# Calculated ionisation energy and minimum direct gap of films that contain cadmium

For each of 7 films that contain cadmium, the table gives the ionisation energy and minimum direct gap, computed with HSE06@PBE using the GPAW 26.7.0 code. Before any of these values were calculated, the structures were relaxed using r2SCAN.

| crystal | crystal structure | film | ionisation energy (eV) | minimum direct gap (eV) |
|---|---|---|---|---|
| CdSeO4(100) | Pmn2_1 | 13.1 Å | 9.2 | 4.2 |
| MgCdS2(11-20) | R3m | 6.1 Å | 6.8 | 3.4 |
| Na4ZnCdS4(001) | I222 | 21.8 Å | 5.5 | 3.1 |
| Cd3Se2S(100) | I-4m2 | 4.3 Å | 6.3 | 2.7 |
| CdS(110) | zinc blende | 6.2 Å | 6.5 | 2.6 |
| ZnCdTeSe(11-20) | R3m | 8.6 Å | 6.0 | 2.2 |
| BeCdSn2P4(100) | I-4 | 5.7 Å | 4.9 | 1.6 |

As a loose trend, the ionisation energy is higher in those crystals whose minimum direct gap is larger. The comparison of Na4ZnCdS4(001) with CdS(110) goes against the trend. With 3.1 eV to 2.6 eV, Na4ZnCdS4(001) has the larger minimum direct gap, but with 5.5 eV to 6.5 eV, its ionisation energy is the lower of the two. CdSeO4(100) has the largest minimum direct gap in the table, 4.2 eV, and BeCdSn2P4(100) the smallest minimum direct gap, 1.6 eV.